For 7 crystals of space group P4mm that contain oxygen, the table gives band gap and lattice parameter a as calculated with r2SCAN+rVV10 in the unnamed code.

```
crystal,band gap (eV),a (Å)
TiSnPb2O6,2.79,5.62
BaTiO3,2.23,3.97
BaCaTi2O6,2.23,3.91
Ba3HfTi2O9,2.21,4.06
CaZnSn2O4,1.67,3.92
CaTi2SnO6,1.29,3.80
CuSnO2,0.00,3.78
```

Crystals with a larger band gap mostly have a larger lattice parameter a as well, though not without exceptions. BaCaTi2O6 runs against this: its band gap is larger than that of Ba3HfTi2O9 (2.23 eV against 2.21 eV), yet its lattice parameter a, 3.91 Å, is smaller than the 4.06 Å of Ba3HfTi2O9. At the top of the range, TiSnPb2O6 reaches a lattice parameter a of 5.62 Å. At the bottom stands CuSnO2 with 3.78 Å.